Each row is one of 9 elemental crystals. The columns give the mean nearest-neighbour distance and density. These are calculated values (PBEsol, CP2K).

\begin{tabular}{lrr}
\hline
crystal & mean nearest-neighbour distance (Å) & density (g/cm³) \\
\hline
Sn (fcc) & 3.41 & 7.042 \\
K (bcc) & 4.51 & 0.919 \\
In (bcc) & 3.23 & 7.328 \\
Bi (R-3m) & 3.11 & 9.665 \\
Mo (fcc) & 2.81 & 10.117 \\
Sr (fcc) & 4.24 & 2.695 \\
Ba (bcc) & 4.28 & 3.776 \\
Se (P3\_121) & 2.48 & 5.461 \\
Cu (fcc) & 2.54 & 9.130 \\
\hline
\end{tabular}

The mean nearest-neighbour distance spans from 2.48 Å for Se to 4.51 Å for K. Crystals with a higher density tend to have a smaller mean nearest-neighbour distance. The trend is not strict. For Bi the density is 9.665 g/cm³, for Se it is 5.461 g/cm³. So Bi has the higher density. But the mean nearest-neighbour distance of Bi (3.11 Å) is larger than that of Se (2.48 Å).